The table lists volume per atom, formation energy, bulk modulus and Debye temperature for 21 crystals that contain molybdenum. We compute all values with PET-OMAD-S in UPET 0.3.1.

```
crystal             volume per atom (Å³)  formation energy (eV/atom)  bulk modulus (GPa)  elastic Debye temperature (K)
HfNb2MoAs4 (Pmm2)                  17.24                     -0.6971              153.19                            401
TiCu6Mo (Pmm2)                     12.42                      0.0885              162.62                            395
TaWMoAs3 (P3m1)                    16.20                     -0.2567              190.00                            380
NbMoSi (P-62m)                     15.14                     -0.6009              202.98                            491
Ti2Ru3MoSi3 (Amm2)                 13.93                     -0.7249              215.35                            477
Nb2WMo2 (R-3m)                     16.22                     -0.0706              219.52                            339
NbMo3 (P2/m)                       15.80                     -0.0567              233.88                            378
Ta2WMo2 (C2/m)                     16.22                     -0.0829              234.54                            297
TaMo3 (Cmmm)                       15.84                     -0.0485              239.26                            345
Mo6SiGe (Pm-3)                     14.55                     -0.2877              240.62                            496
NbW2Mo (C2/m)                      15.99                     -0.0413              250.86                            336
Ag3Ir3W4Mo2 (Pm)                   15.14                      0.2127              267.85                            342
WMo (P4/mmm)                       15.52                     -0.0020              277.63                            356
TaMo2B6 (R-3m)                      8.77                     -0.4637              286.80                            695
PtMo (Pmma)                        14.86                     -0.3557              287.77                            399
Ta3Mo3C5N (P2)                     10.62                     -0.4219              305.65                            597
HfMo2N3 (P-3m1)                    10.37                     -0.8026              318.46                            496
Ta3Mo3C4N2 (P2)                    10.51                     -0.5869              318.68                            621
Ta5MoN6 (Pmm2)                     10.51                     -1.2319              322.49                            560
HfW2Mo3N6 (P-3m1)                  10.13                     -0.6713              334.60                            608
W5MoN6 (Imm2)                      10.07                     -0.3394              354.14                            429
```

The table shows the volume per atom mostly running against the Debye temperature: higher Debye temperature, smaller volume per atom. Not every pair follows the pattern. For HfNb2MoAs4 and Ag3Ir3W4Mo2, the Debye temperatures are 401 K and 342 K, so HfNb2MoAs4 has the higher Debye temperature, yet the volumes per atom are 17.24 Å³ and 15.14 Å³, and the volume per atom of HfNb2MoAs4 is the larger one. The comparison of Ta3Mo3C5N with W5MoN6 yields a further exception. Here Ta3Mo3C5N shows the higher Debye temperature, 597 K against 429 K for W5MoN6, and still its volume per atom is larger, namely 10.62 Å³ rather than 10.07 Å³.